# Crystals of space group P6/mmm that contain gallium, calculated lattice parameter a and density

Logged here are 7 crystals of space group P6/mmm that contain gallium with their lattice parameter a and density, computed at the PBEsol level using Quantum ESPRESSO. Mean atomic masses are worked out from the formulae alone and are not part of the computed results.

| crystal | mean atomic mass (u) | a (Å) | density (g/cm³) |
|---|---|---|---|
| BaSrGa10 | 76.85 | 5.87 | 6.1 |
| MgGa6Fe6 | 59.82 | 4.92 | 7.4 |
| VGa2 | 63.46 | 4.32 | 7.5 |
| MgGa6Co6 | 61.25 | 4.92 | 8.0 |
| NbGa2 | 77.45 | 4.43 | 8.2 |
| TaGa2 | 106.80 | 4.46 | 11.3 |
| MgGa6Ir6 | 122.77 | 5.39 | 13.1 |

The largest lattice parameter a in the table belongs to BaSrGa10 (5.87 Å), and the smallest to VGa2 (4.32 Å). Lattice parameter a and density do not appear to be connected in any clear way across these crystals. VGa2 4.32 Å, NbGa2 4.43 Å, TaGa2 4.46 Å: here one element moves down its group whilst the others stay fixed, and each step brings a rise in lattice parameter a.